## Crystals that contain magnesium and their effective electron mass and minimum direct gap

I calculated the effective electron mass and minimum direct gap of 8 crystals that contain magnesium with revPBE, running SIESTA, and set out the values in the table below. I did not relax the structures with the method used for the properties but beforehand, with PBE. Unlike the other columns, the mean atomic mass requires no calculation of the kind described here, since it is fixed by the formula.

```
crystal,mean atomic mass (u),electron mass (mₑ),minimum direct gap (eV)
MgCd5Se3S3 (P3m1),77,0.1,1.05
MgZnGe2O6 (R3),33,0.3,2.96
Mg3ZnSe4 (Cmmm),57,0.2,0.98
MgHgC2O6 (R-3),34,1.0,3.15
MgZnSn2O6 (R3),42,0.2,2.04
MgZn5Se3S3 (P3m1),57,0.2,1.80
MgZnSi2O6 (R3),24,0.4,4.65
MgGeO3 (C2/c),29,0.4,2.70
```

The largest minimum direct gap in the table belongs to MgZnSi2O6 and the smallest to Mg3ZnSe4. A larger minimum direct gap goes, in most cases, with a lower mean atomic mass. A counterexample: MgHgC2O6 (minimum direct gap 3.15 eV, mean atomic mass 34 u) and MgGeO3 (minimum direct gap 2.70 eV, mean atomic mass 29 u). The minimum direct gap of MgHgC2O6 is larger, yet its mean atomic mass is higher.